# Crystals of four elements: calculated band gap, density of states near the Fermi level, formation energy and density

Here are the band gap, density of states near the Fermi level, formation energy and density I calculated for 17 crystals of four elements, using PW91 as implemented in SIESTA.

```
crystal      structure  band gap (eV)  DOS within 0.2 eV of the Fermi level (states/eV per atom)  formation energy (eV/atom)  density (g/cm³)
Cs2AuPtH6        Fm-3m          0.000                                                      0.153                      -0.294              6.7
LiMgAuSn         F-43m          0.000                                                      0.185                      -0.414              7.6
Cs2AuPtF6        Fm-3m          0.000                                                      0.190                      -1.946              6.9
Sr2NbSnO6       P4/mmm          0.000                                                      0.224                      -2.593              5.7
Li2NiAuO4        I-4m2          0.000                                                      0.300                      -0.991              6.9
Sc4AlInOs2        Pmmm          0.000                                                      0.334                      -0.534              7.7
Ni2Pt2Si3Ge         Pm          0.000                                                      0.338                      -0.503              9.6
TiNbCN             R3m          0.000                                                      0.358                      -1.263              6.6
Sc4AlInRu2        Pmmm          0.000                                                      0.371                      -0.600              5.8
LuZnAlPd         F-43m          0.000                                                      0.405                      -0.650              8.9
Ti4MoCN4           R3m          0.000                                                      0.431                      -1.595              6.0
Ti3VC2N2            Cm          0.000                                                      0.438                      -1.363              5.3
GaNiCuPd         F-43m          0.000                                                      0.542                      -0.300              9.4
LiReBiSb        I4/mmm          0.000                                                      0.703                       0.314              9.6
BaAl2PbO6       P4/mmm          0.000                                                      0.704                      -2.246              7.0
Nb3AlPtMo3          R3          0.000                                                      1.227                      -0.248              9.9
Ta3Nb3AlPt          R3          0.000                                                      1.333                      -0.292             12.4
```

The highest density belongs to Ta3Nb3AlPt and the lowest density belongs to Ti3VC2N2, with values of 12.4 g/cm³ and 5.3 g/cm³. The density and the formation energy broadly go together here, so that a higher density usually comes with a higher formation energy. Not every pair fits, though. LuZnAlPd has a density of 8.9 g/cm³ and Cs2AuPtH6 one of 6.7 g/cm³, so LuZnAlPd is the one with the higher density, and still its formation energy of -0.650 eV/atom is lower than the -0.294 eV/atom of Cs2AuPtH6.